**Table of lattice parameter b and volume per atom for crystals of space group P2/m that contain nitrogen**

Calculations with r2SCAN, run in VASP, provide the lattice parameter b and volume per atom of the 19 crystals of space group P2/m that contain nitrogen below.

```
crystal     b (Å)  volume per atom (Å³)
Y6ScBN8      3.28                  13.4
ZrHfTi2N4    3.12                  10.8
YAl5N6       2.97                   9.4
Y6ScInN8     3.42                  14.0
HfTiTaNbN4   3.10                  10.6
ZrHfRu2N4    3.29                  10.5
HfTa2N3      3.13                  10.9
Hf3CN2       3.22                  11.8
Y3Sc2AlN6    3.28                  12.6
Ti8CN3       3.06                  12.5
WMoN         2.88                  12.1
Y6ScGaN8     3.37                  13.6
Zr2HfN2      3.25                  14.3
Y6ScAlN8     3.36                  13.5
ZrTi2N3      3.09                  10.5
TiTa2NbN4    3.08                  10.4
Y2ScInN4     3.37                  13.4
ZrHfTiRuN4   3.21                  10.8
HfNb2N3      3.14                  11.0
```

A larger lattice parameter b generally goes along with a larger volume per atom in this table, although the trend is not strict. Compared with Ti8CN3, ZrHfRu2N4 has a larger lattice parameter b (3.29 Å against 3.06 Å) and still a volume per atom that is smaller (10.5 Å³ against 12.5 Å³). Y6ScBN8 and ZrHfRu2N4 have nearly the same lattice parameter b (3.28 Å and 3.29 Å) but clearly different volumes per atom (13.4 Å³ and 10.5 Å³).

The calculations leave open whether all of these crystals can be made, and some of them exist only on paper.